For 16 crystals of two elements, the formation energy and volume per atom given here were computed with MACE-MPA-0, using MACE.

```
crystal    structure  formation energy (eV/atom)  volume per atom (Å³)
GeO2           Fd-3m                       -1.69                  21.4
ZrSe2         Pca2_1                       -1.17                  23.4
HfB2          P6/mmm                       -1.03                  10.0
Al4Ni3          C2/m                       -0.50                  12.5
GaAs        wurtzite                       -0.35                  23.7
NiSb2           Pnnm                       -0.21                  21.6
Al3Co           R-3m                       -0.17                  14.2
CuSe        P6_3/mmc                       -0.13                  20.6
AlCu            R-3m                       -0.13                  13.7
Nb2W3           C2/m                       -0.05                  16.8
FeNi3           R-3m                       -0.01                  11.2
RhRu3          P-6m2                        0.01                  13.9
FeNi2    cubic Laves                        0.11                  12.0
CuIr            Cmmm                        0.19                  13.7
Ba3Co           Cmmm                        0.33                  48.6
Ge5C           I-4m2                        0.34                  18.8
```

Of the crystals in the table, Ge5C has the highest formation energy, at 0.34 eV/atom, and GeO2 has the lowest, at -1.69 eV/atom. Within this table there is no discernible connection between the formation energy and the volume per atom.